Point defects in crystals that contain chromium: calculated density of states near the Fermi level and substitution energy

Listed below are 12 point defects in crystals that contain chromium together with their density of states near the Fermi level and substitution energy, as calculated with PBEsol using GPAW.

```
crystal   crystal structure                      defect  DOS within 0.4 eV of the Fermi level (states/eV per atom)  substitution energy (eV)
Cr2CoO4              spinel  Mg-doped, cell of 28 atoms                                                       0.46                     −4.58
ScCrC2             P6_3/mmc   O-doped, cell of 32 atoms                                                       0.50                     −2.99
Cr2AgTe4             spinel  Li-doped, cell of 28 atoms                                                       0.34                     −1.11
Cr2CuSe4             spinel  Ga-doped, cell of 28 atoms                                                       0.29                     −0.51
Cr3Ga                 Pm-3n   V-doped, cell of 32 atoms                                                       0.64                     −0.33
MgCr5Se8              F-43m  Cl-doped, cell of 28 atoms                                                       0.29                     −0.26
CrFeB4                P-6m2  Ni-doped, cell of 24 atoms                                                       0.46                      0.87
Cr3Si                 Pm-3n  Ge-doped, cell of 32 atoms                                                       0.69                      0.89
Cr2AlC             P6_3/mmc  In-doped, cell of 32 atoms                                                       0.87                      0.99
CrMoCN                P-6m2  Si-doped, cell of 32 atoms                                                       0.43                      2.25
Cr2NiO4              spinel  Au-doped, cell of 28 atoms                                                       0.48                      2.27
Ti2CrN3               P-3m1  Mo-doped, cell of 24 atoms                                                       0.45                      2.98
```

The substitution energy ranges from −4.58 eV for Mg-doped Cr2CoO4 to 2.98 eV for Mo-doped Ti2CrN3. The values in the table reveal no clear connection between substitution energy and density of states near the Fermi level. The defect energies are for neutral defects, with atoms exchanged against the pure elements.